The formation energy, mean nearest-neighbour distance and density of crystals that contain sulfur

For 11 crystals that contain sulfur, the formation energy, mean nearest-neighbour distance and density come from calculations with PBE in VASP. The table collects them. The calculations do not give the mean atomic mass. It is derived from the formula of each crystal.

```
crystal     structure  mean atomic mass (u)  formation energy (eV/atom)  mean nearest-neighbour distance (Å)  density (g/cm³)
MgZn5S6          P3m1                    45                     -0.8999                                2.364              3.6
Sn3TeSeS           C2                    99                     -0.3496                                2.880              5.7
Cu2GeS3            Cc                    49                     -0.3248                                2.274              4.3
TiS         NiAs type                    40                     -1.4280                                2.481              4.5
TaTeS           F-43m                   114                     -0.6527                                2.595              7.5
TiAu4S4         I-42m                   107                     -0.2514                                2.438              8.0
Te2SO9           Cmmm                    36                     -0.4512                                1.799              4.4
LiTi4CuS8       F-43m                    37                     -1.2597                                2.337              3.4
Hg8Te3Se4S       P3m1                   146                     -0.1544                                2.734              7.4
Ti2NiS4          C2/m                    40                     -1.1548                                2.382              4.2
Zn8TeSe3S4       P3m1                    63                     -0.6914                                2.410              4.7
```

Hg8Te3Se4S has the highest formation energy in the table, -0.1544 eV/atom. TiS has the lowest, -1.4280 eV/atom. The formation energy and the mean atomic mass tend to rise together. A higher formation energy usually comes with a higher mean atomic mass. Cu2GeS3 and TaTeS go against this. Cu2GeS3 has a higher formation energy (-0.3248 eV/atom against -0.6527 eV/atom), yet its mean atomic mass is lower (49 u against 114 u). Te2SO9 and MgZn5S6 also break the trend. Te2SO9 has the higher formation energy (-0.4512 eV/atom against -0.8999 eV/atom), but its mean atomic mass is lower (36 u against 45 u). The 4 crystals that contain titanium have a mean formation energy of -1.0235 eV/atom. The others have a mean of -0.5034 eV/atom.